Computed maximum atomic spin moment and maximum gap near the Fermi level for point defects in crystals that contain fluorine

The table lists the maximum atomic spin moment and maximum gap near the Fermi level of 15 point defects in crystals that contain fluorine, calculated with LDA in CP2K. Before the property calculations, each structure was relaxed with PBEsol.

```
crystal   crystal structure                                                               defect  max. spin moment of an atom (μB)  max. gap near the Fermi level (eV)
KNiF3      cubic perovskite                                           Tl-doped, cell of 30 atoms                             1.477                               1.011
TlPF6                  R-3m   Pb-doped, −1% biaxial strain in the (0001) plane, cell of 32 atoms                             0.985                               4.570
ZnF2               P4_2/mnm                                     F interstitial, cell of 25 atoms                             0.449                               2.879
AlF3                   R-3c                                           Co-doped, cell of 32 atoms                             3.168                               3.854
CsHClF                 Ima2                                            O-doped, cell of 32 atoms                             0.770                               3.213
CsCaF3     cubic perovskite                                         Cs vacancy, cell of 34 atoms                             0.057                               6.946
CsRbMnF6              F-43m                                           Fe-doped, cell of 36 atoms                             3.314                               1.323
SnPbF4               C222_1                                           In-doped, cell of 24 atoms                             0.749                               1.374
MnNiF4                 Cmmm                  F vacancy (next to 1 Mn and 2 Ni), cell of 23 atoms                             4.863                               0.213
SnF2               P4_12_12                                           In-doped, cell of 24 atoms                             0.761                               1.636
KMgF3      cubic perovskite                                           Hg-doped, cell of 35 atoms                             0.778                               4.606
TlAgGeF6              F-43m                                            V-doped, cell of 36 atoms                             1.029                               1.357
CaF2               fluorite                                          F vacancy, cell of 23 atoms                             0.267                               5.515
RbKMg2F6             P4/mmm                            F vacancy (site 1 of 3), cell of 29 atoms                             0.503                               5.071
MgF2               P4_2/mnm  Sb-doped, −2.4% biaxial strain in the (001) plane, cell of 24 atoms                             0.940                               3.079
```

The F vacancy in MnNiF4 sits at the bottom of the maximum gap near the Fermi level range with 0.213 eV, and the Cs vacancy in CsCaF3 at the top with 6.946 eV. Crystals with a larger maximum atomic spin moment tend to have a smaller maximum gap near the Fermi level. Pb-doped TlPF6 runs against this trend: its maximum atomic spin moment is larger than that of In-doped SnPbF4 (0.985 μB against 0.749 μB), yet its maximum gap near the Fermi level is larger (4.570 eV against 1.374 eV).